**Exercise: comparing net spin moment per atom, density of states near the Fermi level and work function across films with (001) faces**

The table below lists the net spin moment per atom, density of states near the Fermi level and work function of 12 films with (001) faces, all calculated with WC in SIESTA. The atomic positions and cell shapes were taken from a relaxation with PBEsol.

```
crystal       crystal structure                     film  net moment per atom (μB)  DOS within 0.2 eV of the Fermi level (states/eV per atom)  work function (eV)
NiPd(001)                  C2/m                    4.3 Å                      0.55                                                       1.66                 5.1
Al3Fe2(001)              I4/mmm                    7.1 Å                      0.00                                                       0.81                 3.1
CoCu(001)                  P2/m                   18.2 Å                      0.80                                                       0.87                 5.0
MnS2(001)                  Pa-3                   10.9 Å                      0.64                                                       0.72                 4.8
Ta2Fe7(001)                   –  13 Å, Ta at the surface                      1.71                                                       0.97                 4.4
Fe2CoPt(001)               Cmcm                    6.1 Å                      2.10                                                       0.81                 4.7
Fe(001)                       –  13 Å, Fe at the surface                      2.44                                                       1.09                 3.5
MnCu2Sn(001)               Cmcm                    4.3 Å                      1.01                                                       0.53                 4.3
MnSi(001)                 P2_13                    4.5 Å                      1.09                                                       0.63                 4.3
Fe2MoB4(001)               Immm                   12.5 Å                      0.34                                                       0.48                 4.3
Fe7Mo2(001)                   –  13 Å, Mo at the surface                      1.69                                                       0.96                 4.4
CoNi4(001)                 C2/m                   15.7 Å                      0.87                                                       1.43                 4.4
```

Of all the crystals listed, Fe(001) has the largest net spin moment per atom, 2.44 μB, while Al3Fe2(001) has the smallest, 0.00 μB. In this set of crystals, knowing the density of states near the Fermi level tells us little about the net spin moment per atom.